Calculated minimum direct gap, volume per atom and density across crystals that contain selenium

Calculations with PBEsol in VASP supply the minimum direct gap, volume per atom and density of 8 crystals that contain selenium, which the following table sets side by side.

| crystal | structure | minimum direct gap (eV) | volume per atom (Å³) | density (g/cm³) |
|---|---|---|---|---|
| MgZn5Se3S3 | Pm | 1.5 | 21.3 | 4.4 |
| Ga2SeS2 | Imm2 | 0.7 | 22.1 | 4.2 |
| MgSn2SeS2 | I4/mmm | 0.3 | 22.9 | 4.9 |
| Ga2Se2S | Imm2 | 1.3 | 23.5 | 4.7 |
| GaInHgSe4 | Aem2 | 0.3 | 26.5 | 6.3 |
| Sr2YInSe5 | Cmc2_1 | 1.3 | 26.8 | 5.3 |
| KGaSe2 | I-42d | 1.7 | 28.4 | 3.9 |
| Cd5Te3Se2 | R3m | 0.2 | 31.8 | 5.8 |

Sort the crystals by minimum direct gap, and their densities mostly run the other way. The trend does not hold for Ga2Se2S and Ga2SeS2. The minimum direct gap of Ga2Se2S (1.3 eV) exceeds that of Ga2SeS2 (0.7 eV), while the density of Ga2Se2S (4.7 g/cm³) is higher than the 4.2 g/cm³ of Ga2SeS2. The largest minimum direct gap belongs to KGaSe2 (1.7 eV) and the smallest to Cd5Te3Se2 (0.2 eV). Such calculations cannot tell whether all of these crystals can be made. A few of them exist only on paper.